Calculated net spin moment per atom and transverse speed of sound for crystals that contain aluminium

Below are 6 crystals that contain aluminium with their net spin moment per atom and transverse speed of sound. Each value was calculated in VASP with PBEsol.

| crystal | structure | net moment per atom (μB) | transverse speed of sound (km/s) |
|---|---|---|---|
| AlFe3Co2 | P4/mmm | 1.645 | 3.1 |
| AlCo2Ru | Heusler | 1.011 | 3.2 |
| AlCoCu | Pmmm | 0.425 | 3.3 |
| Al2Co | CdI2 type | 0.134 | 3.6 |
| VAlCo2 | Heusler | 0.497 | 3.9 |
| Ti2Al5Co | P4/mmm | 0.111 | 4.4 |

As a rule of thumb, a higher transverse speed of sound comes with a smaller net spin moment per atom in this table. Some crystals do not follow it. Compare VAlCo2 and AlCoCu. VAlCo2 has the higher transverse speed of sound, 3.9 km/s against 3.3 km/s. But its net spin moment per atom is larger, 0.497 μB against 0.425 μB. The transverse speed of sound is highest for Ti2Al5Co and lowest for AlFe3Co2. The values are 4.4 km/s and 3.1 km/s.